## Calculated mean nearest-neighbour distance and minimum direct gap of crystals that contain aluminium

The mean nearest-neighbour distance and minimum direct gap of 10 crystals that contain aluminium were calculated with SCAN in GPAW and are tabulated below. Mean atomic masses derive from the formulas, not from the calculations.

```
crystal       structure  mean nearest-neighbour distance (Å)  minimum direct gap (eV)  mean atomic mass (u)
GaAlN2             P3m1                               1.9085                      3.3                 31.18
AlCuO2         P6_3/mmc                               1.8770                      2.8                 30.63
LiAlO2             P3m1                               1.7712                      2.7                 16.48
GaAlP2             P3m1                               2.3678                      2.0                 39.66
AlSb        zinc blende                               2.6643                      1.8                 74.37
Al2Ga2AsP3         Amm2                               2.3809                      1.8                 45.16
AlGa2InP4         P-4m2                               2.3958                      1.8                 50.64
GaAlAs2            P3m1                               2.4539                      1.1                 61.64
Al2SbAs           P-4m2                               2.5309                      1.0                 62.66
TiAlIrRu          F-43m                               2.6119                      0.7                 92.03
```

Mean nearest-neighbour distance and mean atomic mass tend to rise together, a larger mean nearest-neighbour distance mostly going with a higher mean atomic mass. The tendency does not hold for AlSb and TiAlIrRu: the mean nearest-neighbour distance of AlSb is larger (2.6643 Å against 2.6119 Å), while its mean atomic mass is lower (74.37 u against 92.03 u).